Calculated values (PET-OMat-S, UPET) of the Young's modulus, lattice parameter a and lattice parameter b are tabulated for 6 crystals of space group C222 that contain ruthenium.

```
crystal	Young's modulus (GPa)	a (Å)	b (Å)
Hf2CoRu3Si4	207.36	5.64	9.455
Co2NiCu2Ru3	231.05	5.17	7.327
Zr2Ni2IrRuSi4	201.97	5.41	10.066
Zr2CoNi2RuSi4	207.11	5.36	9.868
NiCu2Ru3Mo2	179.05	5.27	7.768
NiCu2Ir2Ru3	265.64	5.28	7.606
```

- Where the lattice parameter b is larger, the lattice parameter a is mostly larger too.
- An exception is Zr2Ni2IrRuSi4: its lattice parameter b is larger than that of Hf2CoRu3Si4 (10.066 Å against 9.455 Å), yet its lattice parameter a is smaller (5.41 Å against 5.64 Å).
- The 3 crystals that contain silicon have a mean lattice parameter a of 5.47 Å, the others one of 5.24 Å.